The table below lists change in volume per atom, maximum atomic spin moment and distance to the site's neighbours for 13 point defects in crystals that contain vanadium, calculated with PBEsol in the unnamed code.

```json
[
  {"crystal": "V2O5", "crystal structure": "Pmmn", "defect": "Ru-doped, cell of 28 atoms", "change in volume (%)": -1.448, "max. spin moment of an atom (μB)": 0.4, "mean distance to neighbours (Å)": 1.879},
  {"crystal": "Ta3VO10", "crystal structure": "Pm", "defect": "2.5% F", "change in volume (%)": 0.313, "max. spin moment of an atom (μB)": 0.3, "mean distance to neighbours (Å)": 2.091},
  {"crystal": "VPt3", "crystal structure": "I4/mmm", "defect": "Au-doped, cell of 32 atoms", "change in volume (%)": 0.402, "max. spin moment of an atom (μB)": 0.7, "mean distance to neighbours (Å)": 2.761},
  {"crystal": "ScV2AgO7", "crystal structure": "C2", "defect": "W-doped, cell of 33 atoms", "change in volume (%)": 0.473, "max. spin moment of an atom (μB)": 0.2, "mean distance to neighbours (Å)": 1.806},
  {"crystal": "VSeO4", "crystal structure": "P2_1/c", "defect": "6.25% Cl", "change in volume (%)": 0.506, "max. spin moment of an atom (μB)": 0.9, "mean distance to neighbours (Å)": 2.396},
  {"crystal": "Na3VO4", "crystal structure": "I-42m", "defect": "Ti-doped, cell of 32 atoms", "change in volume (%)": 1.315, "max. spin moment of an atom (μB)": 0.2, "mean distance to neighbours (Å)": 1.814},
  {"crystal": "ScVO4", "crystal structure": "I4_1/a", "defect": "10% Pb", "change in volume (%)": 1.968, "max. spin moment of an atom (μB)": 0.1, "mean distance to neighbours (Å)": 2.038},
  {"crystal": "MgVO2", "crystal structure": "C2/m", "defect": "Y-doped, cell of 32 atoms", "change in volume (%)": 2.519, "max. spin moment of an atom (μB)": 2.1, "mean distance to neighbours (Å)": 2.250},
  {"crystal": "Mg2VO4", "crystal structure": "spinel", "defect": "Ag-doped, cell of 28 atoms", "change in volume (%)": 2.760, "max. spin moment of an atom (μB)": 0.7, "mean distance to neighbours (Å)": 2.292},
  {"crystal": "LuVO4", "crystal structure": "I4_1/amd", "defect": "4.17% P", "change in volume (%)": 3.025, "max. spin moment of an atom (μB)": 0.3, "mean distance to neighbours (Å)": 2.106},
  {"crystal": "VTl2CS", "crystal structure": "P-6m2", "defect": "P-doped, cell of 35 atoms", "change in volume (%)": 3.107, "max. spin moment of an atom (μB)": 0.9, "mean distance to neighbours (Å)": 2.362},
  {"crystal": "Mg2VO3", "crystal structure": "Immm", "defect": "S-doped, cell of 36 atoms", "change in volume (%)": 4.048, "max. spin moment of an atom (μB)": 2.1, "mean distance to neighbours (Å)": 2.308},
  {"crystal": "VO2", "crystal structure": "rutile", "defect": "25% Se", "change in volume (%)": 21.705, "max. spin moment of an atom (μB)": 1.0, "mean distance to neighbours (Å)": 2.524}
]
```

Splitting the table, the 3 crystals that contain magnesium average 1.6 μB in maximum atomic spin moment, against 0.5 μB for all others. Sorting by maximum atomic spin moment roughly sorts by distance to the site's neighbours as well, with a larger maximum atomic spin moment usually meaning a larger distance to the site's neighbours. Y-doped MgVO2 goes against this: its maximum atomic spin moment is larger than that of Au-doped VPt3 (2.1 μB against 0.7 μB), yet its distance to the site's neighbours is smaller (2.250 Å against 2.761 Å).